**The band gaps of crystals of space group P-4m2 that contain oxygen**

For 6 crystals of space group P-4m2 that contain oxygen, the table gives the band gaps as RPBE calculations in Quantum ESPRESSO yield them. The crystal structures rest on a relaxation with PBE, carried out before the present calculations. The mean atomic mass in the table follows from the formula and not from the calculations.

```
crystal        mean atomic mass (u)  band gap (eV)
HfNbO4                         55.9           0.00
LuNbO4                         55.3           1.83
LaNbO4                         49.3           1.42
Y2TaNbO8                       48.3           1.94
Hf2Si4GeSnO16                  38.2           1.55
ScNbO4                         33.6           1.95
```

- Of all entries, ScNbO4 shows the largest band gap (1.95 eV), while HfNbO4 shows the smallest (0.00 eV).
- Crystals with a larger band gap tend to have a lower mean atomic mass.
- Compare LuNbO4 with LaNbO4: the band gap of LuNbO4, 1.83 eV, exceeds that of LaNbO4, 1.42 eV, yet the mean atomic mass of LuNbO4, 55.3 u, is higher than the 49.3 u of LaNbO4.
- Y2TaNbO8 and ScNbO4 have nearly the same band gap, 1.94 eV and 1.95 eV, but their mean atomic mass differs clearly: 48.3 u against 33.6 u.